GFN1-xTB calculations performed in tblite 0.8.0 provide the maximum zone-centre phonon frequency without LO shift, Debye temperature and shear modulus of the 9 crystals that contain titanium collected here.

\begin{tabular}{lrrrr}
\hline
crystal & structure & max. phonon at Γ, no LO shift (cm⁻¹) & elastic Debye temperature (K) & shear modulus (GPa) \\
\hline
Ti3CN2 & P-3m1 & 499.7 & 719.70 & 113.3 \\
Ti5MoC6 & C2/m & 600.8 & 755.94 & 136.9 \\
Ti4CN3 & Pm-3m & 531.0 & 729.73 & 116.5 \\
Ti3SeS2 & P-6m2 & 275.8 & 373.56 & 39.4 \\
HfTi3C2N2 & Pmm2 & 574.8 & 604.44 & 120.3 \\
TiSi5N8 & F-43m & 769.1 & 930.38 & 135.7 \\
TiSi5N8 & R-3m & 775.7 & 1011.28 & 161.7 \\
TiC & rock salt & 378.7 & 816.18 & 140.7 \\
HfTi5C3N3 & Cm & 651.2 & 641.12 & 119.8 \\
\hline
\end{tabular}

Shear modulus and Debye temperature are positively correlated in this set: crystals whose shear modulus is higher mostly have a higher Debye temperature. This does not apply to every pair. HfTi3C2N2 has a higher shear modulus than Ti3CN2 (120.3 GPa and 113.3 GPa) and nevertheless a lower Debye temperature (604.44 K and 719.70 K). TiSi5N8 (R-3m) and Ti3SeS2 mark the two ends of the shear modulus range, at 161.7 GPa and 39.4 GPa respectively.